## A table of crystals that contain osmium with density and mean nearest-neighbour distance

We ran PET-MAD-S 1.6 in UPET 0.3.1 on 14 crystals that contain osmium. What came out is the density and mean nearest-neighbour distance you see in the table. The mean atomic mass is just the formula, worked out. No calculation needed.

| crystal | structure | mean atomic mass (u) | density (g/cm³) | mean nearest-neighbour distance (Å) |
|---|---|---|---|---|
| CaOsO3 | I4/mcm | 56 | 7.94 | 2.0498 |
| RbOs2O6 | Fd-3m | 62 | 7.23 | 2.0401 |
| Al4RuOs | C2/m | 67 | 7.99 | 2.5918 |
| OsB2 | Pmmn | 71 | 12.74 | 1.9558 |
| OsO2 | rutile | 74 | 11.57 | 1.9543 |
| MgZn4GaOs2 | R-3m | 92 | 10.76 | 2.6277 |
| Os2Si3 | Pbcn | 93 | 10.97 | 2.3745 |
| OsAsP | Pmn2_1 | 99 | 10.23 | 2.3614 |
| OsSe2 | Pa-3 | 116 | 10.74 | 2.4916 |
| LuOs3B2 | P6/mmm | 128 | 16.24 | 2.3240 |
| LaOs4Sb12 | Im-3 | 139 | 9.56 | 2.6924 |
| ScOs2 | P6_3/mmc | 142 | 14.30 | 2.6931 |
| Ta4Ru3Os | C2 | 152 | 15.88 | 2.6894 |
| HfOs2 | P6_3/mmc | 186 | 18.78 | 2.6940 |

Put the mean atomic mass next to the mean nearest-neighbour distance. Mostly, when one goes up, so does the other. Here's an exception. The mean atomic mass of LuOs3B2, 128 u, is higher than the 67 u of Al4RuOs. Even so, the mean nearest-neighbour distance of LuOs3B2 is smaller: 2.3240 Å, where Al4RuOs has 2.5918 Å.